# Calculated elastic constant C44, longitudinal speed of sound and Poisson's ratio for crystals that contain lanthanum

Using the chgnet package with CHGNet 0.3.0, the elastic constant C44, longitudinal speed of sound and Poisson's ratio were calculated for 8 crystals that contain lanthanum. The table below shows what came out. Unlike the other columns, the mean atomic mass needs no calculation of this kind. We can work it out from the formula alone.

```
crystal             mean atomic mass (u)  C44 (GPa)  longitudinal speed of sound (km/s)  Poisson's ratio
La2ScAlO6 (P4/mmm)                 44.58         62                                6.84           0.3211
LaHf2CuO6 (P4/mmm)                 65.54         21                                5.41           0.3862
LaN (rock salt)                    76.46         51                                5.32           0.3875
LaScFeBiO6 (R3)                    54.47         47                                4.83           0.3015
LaFe2BiO6 (R3)                     55.56         41                                4.46           0.3028
LaPd3 (Cu3Au type)                114.54         19                                3.54           0.4238
LaZn (CsCl type)                  102.14         14                                2.91           0.4162
LaPb3 (Cu3Au type)                190.13         15                                2.41           0.3874
```

Among these crystals, the elastic constant C44 is highest for La2ScAlO6, where it reaches 62 GPa. It is lowest for LaZn, at 14 GPa. The longitudinal speed of sound and the elastic constant C44 tend to go together here. In most cases, a crystal whose longitudinal speed of sound is higher also has an elastic constant C44 that is higher, although there can be exceptions. We can see an exception when we compare LaHf2CuO6 with LaScFeBiO6. LaHf2CuO6 has the higher longitudinal speed of sound (5.41 km/s against 4.83 km/s), and yet its elastic constant C44 of 21 GPa is lower than the 47 GPa of LaScFeBiO6. Taking the mean elastic constant C44 over the 4 crystals that contain oxygen gives 43 GPa. For the remaining crystals, the mean is 25 GPa. Looking only at the longitudinal speed of sound, we could hardly tell LaHf2CuO6 (5.41 km/s) from LaN (5.32 km/s). Their elastic constant C44, however, is clearly different, with 21 GPa for LaHf2CuO6 and 51 GPa for LaN.